Point defects in crystals that contain sulfur: maximum shift of a host atom and maximum gap near the Fermi level

This table collects 14 point defects in crystals that contain sulfur together with their maximum shift of a host atom and maximum gap near the Fermi level. The values come from calculations with PBE+D3(BJ), run in GPAW.

| crystal | crystal structure | defect | max. shift of a host atom (Å) | max. gap near the Fermi level (eV) |
|---|---|---|---|---|
| MoSeS | P3m1 | S vacancy (site 2 of 4), cell of 35 atoms | 0.09 | 0.23 |
| Ga3InSe2S2 | P3m1 | Se vacancy (site 1 of 2), cell of 31 atoms | 0.21 | 0.31 |
| Ga4Se3S | Imm2 | Se vacancy (site 1 of 3), cell of 31 atoms | 0.49 | 0.32 |
| W3MoSe6S2 | P3m1 | Se vacancy (site 6 of 6), cell of 35 atoms | 0.09 | 0.32 |
| W3MoS8 | Pmm2 | S-on-W antisite (site 2 of 3), cell of 24 atoms | 0.06 | 0.34 |
| W2Se3S | P3m1 | S vacancy, cell of 23 atoms | 0.05 | 0.44 |
| In4Se3S | P3m1 | S vacancy, cell of 31 atoms | 0.24 | 0.45 |
| ZrSnSeS3 | P3m1 | S interstitial, cell of 25 atoms | 1.05 | 0.50 |
| Hf4TiS10 | C2/m | H interstitial, cell of 31 atoms | 0.15 | 0.53 |
| W3MoSe2S6 | P3m1 | Mo-on-W antisite (site 1 of 3), cell of 36 atoms | 0.01 | 0.70 |
| ZrSnS4 | P-3m1 | S-on-Sn antisite, cell of 24 atoms | 0.09 | 0.79 |
| SnSeS | P3m1 | S-on-Sn antisite, +0.8% biaxial strain in the (0001) plane, cell of 27 atoms | 0.18 | 0.79 |
| HfS2 | CdI2 type | S interstitial, cell of 28 atoms | 1.05 | 0.93 |
| GaSBr | Pmmn | Br vacancy, cell of 23 atoms | 0.27 | 1.25 |

The largest maximum gap near the Fermi level belongs to the Br vacancy in GaSBr (1.25 eV), and the smallest to the S vacancy in MoSeS (0.23 eV). For this set of crystals, there is no clear link between the maximum gap near the Fermi level and the maximum shift of a host atom. If you take only the 9 crystals that contain selenium, their maximum gap near the Fermi level averages 0.45 eV, compared with 0.77 eV for the rest.